Each of the 11 point defects in crystals that contain tin in the table was calculated with HSE06 using the unnamed plane-wave code, and the columns give their change in volume per atom and density of states near the Fermi level.

| crystal | crystal structure | defect | change in volume (%) | DOS within 0.4 eV of the Fermi level (states/eV per atom) |
|---|---|---|---|---|
| Au5Sn | R32 | W-doped, cell of 24 atoms | −0.41 | 0.30 |
| Pd5SnP | P4/mmm | In-doped, cell of 28 atoms | −0.14 | 0.28 |
| Pd9Sn2Bi | P4/mmm | 12.5% Cd | −0.13 | 0.19 |
| BaZnSnSb2 | Cmc2_1 | Se-doped, cell of 30 atoms | −0.82 | 0.14 |
| Pd5GeSn | P4/mmm | Cd-doped, cell of 28 atoms | 0.14 | 0.18 |
| Pt2Sn3 | P6_3/mmc | 4.17% Al | −0.95 | 0.26 |
| Sn | diamond | Cu-doped, cell of 32 atoms | −1.91 | 0.25 |
| La3SnO3 | C2/m | As-doped, cell of 28 atoms | 3.68 | 0.15 |
| PtSn2 | fluorite | Sb-doped, cell of 24 atoms | 0.25 | 0.31 |
| NiCuPd4Sn2 | Pmmm | Zn-doped, cell of 32 atoms | 1.30 | 0.34 |
| Ba5Ga5Sn | P-6m2 | Sr-doped, cell of 33 atoms | −0.72 | 0.32 |

The density of states near the Fermi level does not follow the change in volume per atom in any recognisable way here.